# Debye temperature, c-axis phonon-limited resistivity at 300 K, basal-plane Drude plasma energy and basal-plane product of resistivity and mean free path for a set of crystals that contain carbon

This table gathers calculated values of Debye temperature, c-axis phonon-limited resistivity at 300 K, basal-plane Drude plasma energy and basal-plane product of resistivity and mean free path for 13 crystals that contain carbon. The calculations used PBEsol and were run in the unnamed code.

| crystal | elastic Debye temperature (K) | c-axis phonon-limited resistivity at 300 K (μΩ cm) | basal-plane Drude plasma energy (eV) | basal-plane product of resistivity and mean free path (×10⁻¹⁶ Ω m²) |
|---|---|---|---|---|
| NbMo2CN2 (P-6m2) | 800.90 | 16 | 4.34 | 13.00 |
| NbVBC (P3m1) | 739.40 | 11 | 5.86 | 7.84 |
| HfNb2C3 (P-3m1) | 681.34 | 22 | 5.57 | 11.20 |
| Hf2TiC3 (P-3m1) | 608.43 | 14 | 3.53 | 26.41 |
| ZrHfC2 (P4/mmm) | 606.61 | 16 | 3.25 | 30.21 |
| TaW2CN2 (P-6m2) | 605.43 | 14 | 4.77 | 12.01 |
| Hf2TaC3 (P-3m1) | 574.61 | 17 | 5.19 | 13.31 |
| WMoC (I4_1md) | 544.50 | 24 | 4.95 | 11.21 |
| ZrHfCO (P3m1) | 513.24 | 29 | 2.72 | 31.07 |
| Zr2Nb2CN (P4mm) | 460.07 | 143 | 5.00 | 9.14 |
| TiWC (I-4m2) | 454.53 | 49 | 3.33 | 14.49 |
| Hf2CO (R-3m) | 436.96 | 39 | 6.89 | 9.48 |
| Ti2AsC (R-3m) | 396.26 | 152 | 4.92 | 7.36 |

In this set, the Debye temperature spans 396.26 K (Ti2AsC) to 800.90 K (NbMo2CN2). Crystals with a higher Debye temperature tend to have a lower c-axis phonon-limited resistivity at 300 K.

An exception appears for HfNb2C3 and TaW2CN2, where HfNb2C3 has the higher Debye temperature (681.34 K against 605.43 K) but a higher c-axis phonon-limited resistivity at 300 K (22 μΩ cm against 14 μΩ cm). Zr2Nb2CN and TiWC have nearly the same Debye temperature (460.07 K and 454.53 K) but clearly different c-axis phonon-limited resistivities at 300 K (143 μΩ cm and 49 μΩ cm). For the 4 crystals that contain niobium, the Debye temperature averages 670.43 K. The other crystals average 526.73 K.